I ran PBEsol calculations in VASP 6.6.1 for 15 crystals that contain lead, and the table gives the resulting net spin moment per atom and mean nearest-neighbour distance.

```
crystal         structure  net moment per atom (μB)  mean nearest-neighbour distance (Å)
ZrMn2PbO6              R3                     0.200                                 2.00
ZrRuPb2O6          P4/mmm                     0.127                                 2.16
TiVCu3Pb3            P4mm                     0.310                                 2.71
HfRu2Pb3O9           Cmmm                     0.237                                 2.12
V3Mn3Pb2            P-6m2                     0.313                                 2.52
CaMnPb             P4/nmm                     1.291                                 2.95
Mn4Co8Pb3Sb         Pm-3m                     1.318                                 2.56
MnPb            CsCl type                     1.908                                 2.99
Ti2MnPbO6              R3                     0.500                                 1.96
Fe3Pb2               R-3m                     1.286                                 2.58
TbMgPb       half-Heusler                     1.930                                 3.01
La2MnCoPb2          P-4m2                     0.752                                 2.87
HfTi2PbO6          P4/mmm                     0.000                                 2.07
MnAgPtPb           P4/nmm                     1.044                                 2.81
MnPb2O4            I4/mmm                     0.000                                 2.10
```

With mean nearest-neighbour distances of 2.52 Å and 2.56 Å, V3Mn3Pb2 and Mn4Co8Pb3Sb hardly differ in this respect, whereas their net spin moments per atom of 0.313 μB and 1.318 μB do. As a rule, though not without exceptions, a larger mean nearest-neighbour distance goes together with a larger net spin moment per atom in this table.

Compare ZrRuPb2O6 with Ti2MnPbO6. The mean nearest-neighbour distance is 2.16 Å for ZrRuPb2O6 and 1.96 Å for Ti2MnPbO6, so it is larger for ZrRuPb2O6, yet the net spin moment per atom of ZrRuPb2O6, 0.127 μB, is smaller than the 0.500 μB of Ti2MnPbO6. Of the crystals listed, 6 contain oxygen. Their mean net spin moment per atom is 0.177 μB, while the others have a mean of 1.128 μB.